Layer spacing and maximum atomic spin moment of sheets that contain tellurium from calculation

Here I collect 9 sheets that contain tellurium and give their layer spacing and maximum atomic spin moment, each calculated with PBE+D3(BJ) using GPAW.

```
crystal                                 form  layer spacing (Å)  max. spin moment of an atom (μB)
VTe2        turned 180°, Te over a deeper Te               6.64                               0.7
MnBi2Te4                parallel, Te over Te              14.58                               4.1
ScVTe10                             2 layers               7.16                               1.0
Cr2SiGeTe6                          2 layers               6.68                               2.8
CeTe3                               2 layers              12.51                               0.7
CrWGe2Te6                           2 layers               6.46                               2.8
VTeSe             parallel, Se over a hollow               6.42                               0.9
CrMoGe2Te6                          2 layers               6.51                               2.9
FeTe                                2 layers               6.36                               2.0
```

In this table I see no clear relation between the maximum atomic spin moment and the layer spacing.